This table holds density and volume per atom for 10 crystals that contain germanium. The values come from LDA calculations in CP2K 2026.2. No calculation enters the mean atomic mass, which follows from the formula.

| crystal | structure | mean atomic mass (u) | density (g/cm³) | volume per atom (Å³) |
|---|---|---|---|---|
| SiGe4SnN8 | C2/m | 39 | 6.594 | 9.9 |
| Ge2SiN4 | I-42d | 33 | 5.244 | 10.4 |
| Co2Ni2SiGe | P3m1 | 56 | 8.847 | 10.5 |
| SiGeSnC3 | Cm | 43 | 5.789 | 12.2 |
| Mo3Ge | Pm-3n | 90 | 10.292 | 14.5 |
| Cu2GeS3 | Cm | 49 | 4.630 | 17.7 |
| Si5Ge | P3m1 | 36 | 2.963 | 19.9 |
| Si3Ge | Cm | 39 | 3.121 | 20.9 |
| Sc2GeTe2Se2 | R3m | 82 | 5.181 | 26.4 |
| Na2Ge2Br3Cl3 | P-4m2 | 54 | 3.177 | 28.1 |

The largest volume per atom belongs to Na2Ge2Br3Cl3, the smallest to SiGe4SnN8. Density and volume per atom mostly move in opposite directions here. Mo3Ge runs against this: its density is higher than that of Ge2SiN4 (10.292 g/cm³ against 5.244 g/cm³), but its volume per atom is larger (14.5 Å³ against 10.4 Å³). Since density is mean atomic mass over volume per atom, Mo3Ge is denser than Ge2SiN4 as long as its heavier atoms (90 u against 33 u) outweigh its larger volume per atom, which is the case here. The tendency also fails for Sc2GeTe2Se2 and Si5Ge. Although the density of Sc2GeTe2Se2 is higher (5.181 g/cm³ against 2.963 g/cm³), its volume per atom is larger (26.4 Å³ against 19.9 Å³ for Si5Ge). Despite a larger volume per atom, Sc2GeTe2Se2 has the higher density. Its atoms weigh 82 u on average against 36 u for Si5Ge, and since density is mean atomic mass over volume per atom, the heavier atoms explain the result. For Ge2SiN4 and Sc2GeTe2Se2, the density is close (5.244 g/cm³, 5.181 g/cm³), while the volume per atom is not (10.4 Å³, 26.4 Å³).